**Crystals that contain oxygen: band gap, density and volume per atom**

Below are band gap, density and volume per atom of 8 crystals that contain oxygen. All values were calculated with HSE03+SOC using the unnamed plane-wave code.

\begin{tabular}{lrrrr}
\hline
crystal & structure & band gap (eV) & density (g/cm³) & volume per atom (Å³) \\
\hline
Bi2SeO2 & I4/mmm & 0.738 & 9.51 & 18.478 \\
BaTaO3 & cubic perovskite & 0.000 & 8.94 & 13.607 \\
YBi3Se2O4 & Amm2 & 1.299 & 8.53 & 18.253 \\
YBiSeO2 & Cmcm & 1.866 & 7.59 & 17.886 \\
BaNbO3 & cubic perovskite & 0.000 & 6.79 & 13.599 \\
Y3BiSe2O4 & Amm2 & 2.225 & 6.53 & 17.729 \\
BeCu3O4 & P-43m & 0.000 & 5.52 & 9.914 \\
BaScO3 & cubic perovskite & 0.000 & 5.26 & 14.542 \\
\hline
\end{tabular}

Mean band gap: 1.797 eV for the 3 entries that contain yttrium, 0.148 eV for the rest. Crystals with a larger band gap mostly have a larger volume per atom as well. Compare Y3BiSe2O4 with Bi2SeO2: band gap 2.225 eV and 0.738 eV, volume per atom 17.729 Å³ and 18.478 Å³. Here the larger band gap comes with the smaller volume per atom.